# Table of band gaps for crystals that contain scandium

Band gaps, calculated with WC in SIESTA, for 8 crystals that contain scandium. Values are below. Before these runs, all structures were relaxed with PBE. Not computed: mean atomic mass. It is fixed by the formula.

```
crystal,band gap (eV),mean atomic mass (u)
ScAlBi2O6 (P4/mmm),0.69,58.6
LuScAl2O6 (P-3m1),3.68,37.0
LuScGa2O6 (P-3m1),2.31,45.5
YScSi2O7 (C2/m),4.41,27.5
Cs2ScCuI6 (Fm-3m),1.61,113.6
ScAu2 (I4/mmm),0.00,146.3
LaScAl2O6 (R32),3.73,33.4
ScInO3 (R3c),2.59,41.6
```

- The band gap of YScSi2O7 is the largest here, 4.41 eV. That of ScAu2 is the smallest, 0.00 eV.
- Mean atomic mass and band gap tend to move in opposite directions here. There are exceptions.
- Compare Cs2ScCuI6 and ScAlBi2O6. Cs2ScCuI6 has the higher mean atomic mass, 113.6 u against 58.6 u. But its band gap is larger, 1.61 eV against 0.69 eV.

Band gaps here come from WC. They are usually smaller than measured values.